## Band gap on the k-point mesh and formation energy of selected crystals that contain tin

The table below lists band gap on the k-point mesh and formation energy for 9 crystals that contain tin, calculated with PBE+U in VASP. A gap below 0.1 eV counts as zero.

| crystal | structure | gap on the k-point mesh (eV) | formation energy (eV/atom) |
|---|---|---|---|
| Eu3Pd6Sn5 | Pmmn | 0.0 | -0.69 |
| EuCu9Sn4 | I4/mcm | 0.0 | -0.14 |
| K2Fe2Sn2O7 | P-1 | 2.5 | -1.77 |
| LiGdSn | P6_3mc | 0.0 | -0.65 |
| Cr2In6SnO8 | Immm | 0.0 | -1.44 |
| CoNiSnO4 | Imma | 1.1 | -1.65 |
| Ni2Sn2O7 | Fd-3m | 0.0 | -1.43 |
| Gd3NiSn2 | Pnma | 0.0 | -0.65 |
| Eu2SnO4 | P4_2/ncm | 0.3 | -2.75 |

There is an inverse tendency between formation energy and band gap on the k-point mesh. Where the formation energy is higher, the band gap on the k-point mesh is mostly smaller. K2Fe2Sn2O7 goes against this: its formation energy is higher than that of Eu2SnO4 (-1.77 eV/atom against -2.75 eV/atom), yet its band gap on the k-point mesh is larger (2.5 eV against 0.3 eV). Of all entries, EuCu9Sn4 has the highest formation energy, at -0.14 eV/atom. Eu2SnO4 has the lowest, at -2.75 eV/atom. Mean formation energy: -1.81 eV/atom for the 5 crystals that contain oxygen, -0.53 eV/atom for the remaining ones. Calculations of this kind don't show whether all of these crystals can be made. Some of them exist only on paper.